Computed electron affinity and ionisation energy across films with (110) faces

Here we look at 13 films with (110) faces. Their electron affinity and ionisation energy were calculated in VASP with HSE06, and the table below shows the results. The structures entering these calculations come from an earlier relaxation with PBEsol.

```
crystal       crystal structure                    film  electron affinity (eV)  ionisation energy (eV)
CsI(110)              CsCl type                   6.4 Å                   1.273                    5.68
NaBr(110)             rock salt                   6.3 Å                   2.027                    6.61
LuNiSb(110)        half-Heusler                   4.4 Å                   2.973                    3.60
In2IBr(110)                Amm2                   9.8 Å                   3.231                    5.07
PbSe(110)             rock salt                   8.6 Å                   3.390                    5.02
HgTe(110)           zinc blende                   4.6 Å                   3.401                    5.39
SiO2(110)                     –  12 Å, O at the surface                   3.452                    9.27
Pb2SeS(110)                P4mm                  15.3 Å                   3.484                    4.63
GaCuTe2(110)                  –  8 Å, Te at the surface                   3.665                    5.26
InAs(110)           zinc blende                   8.6 Å                   3.755                    5.28
AgCl(110)             rock salt                  15.4 Å                   4.054                    6.49
CdO(110)            zinc blende                   7.2 Å                   4.845                    6.60
HgS(110)            zinc blende                  18.7 Å                   5.019                    6.00
```

Knowing the ionisation energy of a crystal here tells you little about its electron affinity, since the two show no clear connection. The ionisation energy is highest for SiO2(110), at 9.27 eV, and lowest for LuNiSb(110), at 3.60 eV. NaBr(110) and CdO(110) have nearly equal ionisation energies, 6.61 eV and 6.60 eV, yet quite different electron affinities, 2.027 eV and 4.845 eV.